The table below gives the lattice parameter b, density of states near the Fermi level and lattice parameter c for 6 crystals of space group Pmm2 that contain sulfur, all of them calculated with PBE in CP2K.

```
crystal  b (Å)  DOS within 0.2 eV of the Fermi level (states/eV per atom)  c (Å)
KTiSO     4.02                                                      0.431   6.35
KAlTeS    4.30                                                      0.063   7.81
ZrMoS2    3.39                                                      0.595   5.79
ZrSbS2    3.45                                                      0.585   8.20
ZrWS2     3.38                                                      0.536   5.77
CsAlTeS   4.36                                                      0.103   8.47
```

The calculated density of states near the Fermi level is lowest for KAlTeS, with 0.063 states/eV per atom, and highest for ZrMoS2, with 0.595 states/eV per atom. As a rule, though not without exception, a crystal with a larger lattice parameter b has a lower density of states near the Fermi level here. The trend breaks down for ZrMoS2 relative to ZrWS2. Its lattice parameter b is larger, at 3.39 Å against 3.38 Å, but its density of states near the Fermi level is higher, at 0.595 states/eV per atom against 0.536 states/eV per atom. Averaged over the 3 crystals that contain zirconium, the density of states near the Fermi level is 0.572 states/eV per atom. For the other crystals the mean is 0.199 states/eV per atom.